Calculations with PBEsol in VASP 6.6.1 gave the lattice parameter a and longitudinal speed of sound shown below for 9 crystals of space group P-4m2 that contain antimony.

```json
[
  {"crystal": "In2BiSb", "a (Å)": 4.690, "longitudinal speed of sound (km/s)": 3.1},
  {"crystal": "GaBSb2", "a (Å)": 3.975, "longitudinal speed of sound (km/s)": 4.7},
  {"crystal": "AlTlSb2", "a (Å)": 4.521, "longitudinal speed of sound (km/s)": 3.4},
  {"crystal": "In2SbP", "a (Å)": 4.381, "longitudinal speed of sound (km/s)": 4.0},
  {"crystal": "Ga2SbP", "a (Å)": 4.076, "longitudinal speed of sound (km/s)": 4.8},
  {"crystal": "In3AgSb2Te2", "a (Å)": 4.584, "longitudinal speed of sound (km/s)": 3.4},
  {"crystal": "Al2SbP", "a (Å)": 4.106, "longitudinal speed of sound (km/s)": 5.7},
  {"crystal": "Ga3InSb4", "a (Å)": 4.398, "longitudinal speed of sound (km/s)": 3.9},
  {"crystal": "B2SbP", "a (Å)": 3.432, "longitudinal speed of sound (km/s)": 7.5}
]
```

Most crystals with a higher longitudinal speed of sound show a smaller lattice parameter a. Al2SbP departs from the tendency relative to GaBSb2: a higher longitudinal speed of sound (5.7 km/s against 4.7 km/s) with a larger lattice parameter a (4.106 Å against 3.975 Å). The series B2SbP 7.5 km/s, Al2SbP 5.7 km/s, Ga2SbP 4.8 km/s, In2SbP 4.0 km/s replaces one element by the next one down its group. The longitudinal speed of sound decreases at every step.